**The mean nearest-neighbour distance, density of states near the Fermi level, work function and surface energy of films with (110) faces**

Below are 15 films with (110) faces with their mean nearest-neighbour distance, density of states near the Fermi level, work function and surface energy, each calculated with PBEsol using VASP.

| crystal | crystal structure | film | mean nearest-neighbour distance (Å) | DOS within 0.2 eV of the Fermi level (states/eV per atom) | work function (eV) | surface energy (J/m²) |
|---|---|---|---|---|---|---|
| Co(110) | fcc | 7.4 Å | 2.343 | 1.1 | 4.5 | 2.87 |
| VFe(110) | CsCl type | 6.0 Å | 2.388 | 0.9 | 4.6 | 2.69 |
| HfRu(110) | CsCl type | 11.4 Å | 2.717 | 0.6 | 4.4 | 2.58 |
| Ta2NbRu3(110) | P4/mmm | 4.3 Å | 2.575 | 1.2 | 4.5 | 2.57 |
| Ni2Mo(110) | Immm | 8.4 Å | 2.501 | 0.8 | 5.0 | 2.54 |
| TiAl2Co2(110) | I4mm | 7.9 Å | 2.400 | 0.9 | 4.6 | 2.15 |
| Ti2CuAu(110) | P4mm | 6.8 Å | 2.596 | 1.1 | 4.4 | 1.88 |
| NiCu2Ag(110) | P4mm | 7.6 Å | 2.440 | 0.6 | 4.7 | 1.65 |
| NiIrSi2(110) | Pmm2 | 6.7 Å | 2.325 | 0.4 | 4.9 | 1.37 |
| YHg(110) | CsCl type | 7.8 Å | 3.138 | 1.1 | 3.7 | 1.03 |
| HoSb(110) | rock salt | 4.3 Å | 3.017 | 2.0 | 4.5 | 0.64 |
| CdSe(110) | rock salt | 12.0 Å | 2.704 | 0.1 | 5.0 | 0.55 |
| LiBi(110) | P4/mmm | 9.4 Å | 3.029 | 0.5 | 3.8 | 0.50 |
| SnSb(110) | rock salt | 17.2 Å | 2.954 | 0.5 | 4.4 | 0.50 |
| Cs(110) | fcc | 16.1 Å | 5.309 | 1.2 | 2.0 | 0.08 |

In general, crystals with a larger work function have a smaller mean nearest-neighbour distance, although the relation is only approximate. The trend does not hold for CdSe(110) and Co(110). With 5.0 eV against 4.5 eV, CdSe(110) has the larger work function, and still its mean nearest-neighbour distance, at 2.704 Å, is larger than that of Co(110), at 2.343 Å.